Computed densities, crystals of space group I4/mcm that contain oxygen

I ran PBE calculations in VASP for 8 crystals of space group I4/mcm that contain oxygen and collected their densities in the table below. The mean atomic mass in the table is not a calculated result. It follows from the formula.

```
crystal,density (g/cm³),mean atomic mass (u)
Mg2O,2.6,21.5
Na4TiO3,3.1,23.5
SrTiO3,5.0,36.7
Ga2O,5.8,51.8
Zn2O,6.6,48.9
Sb2O,7.1,86.5
LuHfO2,10.6,96.4
Ho2O,10.6,115.3
```

On the whole, the density is higher where the mean atomic mass is higher. Ga2O and Zn2O go against this. Ga2O has the higher mean atomic mass of the two, 51.8 u compared with 48.9 u, but its density, 5.8 g/cm³, is lower than the 6.6 g/cm³ of Zn2O. Why Ga2O is less dense than Zn2O despite its heavier atoms: each atom takes up more room (14.83 Å³ against 12.36 Å³). As density is mean atomic mass over volume per atom, this is the whole explanation.